Below you will find 10 crystals of space group Fm-3m. Their Young's modulus and elastic constant C44 were calculated with MACE-MPA-0, and MACE 0.3.16 was the program used.

```
crystal    Young's modulus (GPa)  C44 (GPa)
Cs2SnI6                        9       4.51
Ba2ZrHfO6                    228      82.91
Cs2HfI6                        8       4.53
Cs2TeI6                        9       4.57
Co21Pt2B6                    246      97.96
Sr2TiPbO6                    177      59.51
Sr2FeRuO6                    189      69.41
Ba2InOsO6                    168      65.52
Cs2TlMoF6                     22       3.48
Ti3Al                         96      73.04
```

Next, compare elastic constant C44 and Young's modulus. In this table, a higher elastic constant C44 usually goes along with a higher Young's modulus. Not every pair follows it. Compare Cs2HfI6 and Cs2TlMoF6: the elastic constant C44 of Cs2HfI6 is 4.53 GPa, that of Cs2TlMoF6 is 3.48 GPa, but for the Young's modulus we find 8 GPa for Cs2HfI6 and 22 GPa for Cs2TlMoF6, so the Young's modulus of Cs2HfI6 is lower. Another counterexample comes from Ti3Al and Sr2TiPbO6. If you look at the elastic constant C44, Ti3Al has the higher value (73.04 GPa against 59.51 GPa). Now look at the Young's modulus. Here Ti3Al has 96 GPa and Sr2TiPbO6 has 177 GPa, so the Young's modulus of Ti3Al is lower than that of Sr2TiPbO6.